The following table gives calculated band gap and volume per atom for 9 crystals of two elements. The calculations used PBEsol+D3(BJ) as implemented in Quantum ESPRESSO. Measured band gaps are usually larger than those obtained with PBEsol+D3(BJ).

| crystal | structure | band gap (eV) | volume per atom (Å³) |
|---|---|---|---|
| NaBr | rock salt | 4.24 | 24.546 |
| CaC2 | I4/mmm | 0.88 | 14.917 |
| Mg3As2 | Pn-3m | 0.78 | 22.548 |
| GaN | rock salt | 0.68 | 9.217 |
| HgO | I4/mmm | 0.00 | 13.883 |
| HgS | P6_3mc | 0.00 | 24.730 |
| CdO | rock salt | 0.00 | 12.720 |
| InN | zinc blende | 0.00 | 15.072 |
| Sb2Te3 | R-3m | 0.00 | 29.787 |

Knowing the band gap of one of these crystals gives little indication of its volume per atom. Among the crystals listed, Sb2Te3 has the largest volume per atom, at 29.787 Å³, and GaN the smallest volume per atom, at 9.217 Å³.